### Crystals that contain calcium: formation energy and volume per atom

For 9 crystals that contain calcium, formation energy and volume per atom were calculated with PBEsol using VASP 6.6.1. The results are given below. Mean atomic masses are derived from the formulas, not from the calculations.

| crystal | structure | formation energy (eV/atom) | mean atomic mass (u) | volume per atom (Å³) |
|---|---|---|---|---|
| SrCaO2 | R-3m | -2.92 | 39.92 | 15.2 |
| CaZn2AsP | P2/m | -0.37 | 55.35 | 21.2 |
| CaLaSn5Pb | Pmm2 | -0.53 | 122.47 | 26.6 |
| Ca2Fe2BrClO4 | Cm | -1.95 | 37.12 | 16.1 |
| CaMnSeS | R3m | -1.19 | 51.51 | 20.7 |
| CaSnNCl | R3m | -1.08 | 52.06 | 20.3 |
| Ca2HfTiO6 | P4/mmm | -3.26 | 40.25 | 12.4 |
| CaTa3Pb2O9 | P4/mmm | -2.39 | 76.09 | 13.0 |
| CaH2CS3Cl | C2/m | -0.67 | 23.22 | 18.8 |

The data show a tendency for formation energy to increase with volume per atom: entries with a larger volume per atom mostly have a higher formation energy. CaMnSeS and CaH2CS3Cl do not follow this tendency. CaMnSeS has the larger volume per atom (20.7 Å³ against 18.8 Å³), but its formation energy is lower (-1.19 eV/atom against -0.67 eV/atom).

The 4 crystals that contain oxygen have a mean formation energy of -2.63 eV/atom. For the others the mean is -0.77 eV/atom. CaZn2AsP has the highest formation energy, at -0.37 eV/atom. Ca2HfTiO6 has the lowest, at -3.26 eV/atom.